The net spin moment per atom, density of states near the Fermi level and work function of films with (110) faces

For 7 films with (110) faces, we calculated the net spin moment per atom, density of states near the Fermi level and work function with RPBE in SIESTA, and the results are listed in the table. The structures used here had already been relaxed with another method, PBEsol.

| crystal | crystal structure | film | net moment per atom (μB) | DOS within 0.2 eV of the Fermi level (states/eV per atom) | work function (eV) |
|---|---|---|---|---|---|
| FeRh(110) | CsCl type | 10.5 Å | 2.13 | 0.793 | 4.46 |
| GaFeCo2(110) | – | 8 Å, Ga at the surface | 1.31 | 0.541 | 4.36 |
| MnInNi2(110) | Heusler | 6.3 Å | 1.09 | 0.651 | 4.20 |
| Co4Rh(110) | I4/m | 11.9 Å | 1.58 | 1.201 | 3.76 |
| CoMoSi(110) | half-Heusler | 3.9 Å | 0.00 | 1.136 | 4.29 |
| Ni(110) | fcc | 18.4 Å | 0.66 | 1.673 | 3.81 |
| FeNi(110) | P4/mmm | 5.3 Å | 1.78 | 0.995 | 4.12 |

The highest density of states near the Fermi level in the table belongs to Ni(110), at 1.673 states/eV per atom, and the lowest to GaFeCo2(110), at 0.541 states/eV per atom. As a rule, the crystals with a higher density of states near the Fermi level have a smaller work function, though the rule is not strict. The tendency does not hold everywhere. Take FeRh(110) and GaFeCo2(110): FeRh(110) has the higher density of states near the Fermi level, 0.793 states/eV per atom against 0.541 states/eV per atom, but its work function of 4.46 eV is larger than the 4.36 eV of GaFeCo2(110). It helps to group the crystals. Those that contain iron, 3 in all, have a mean density of states near the Fermi level of 0.776 states/eV per atom, while the others come to 1.165 states/eV per atom.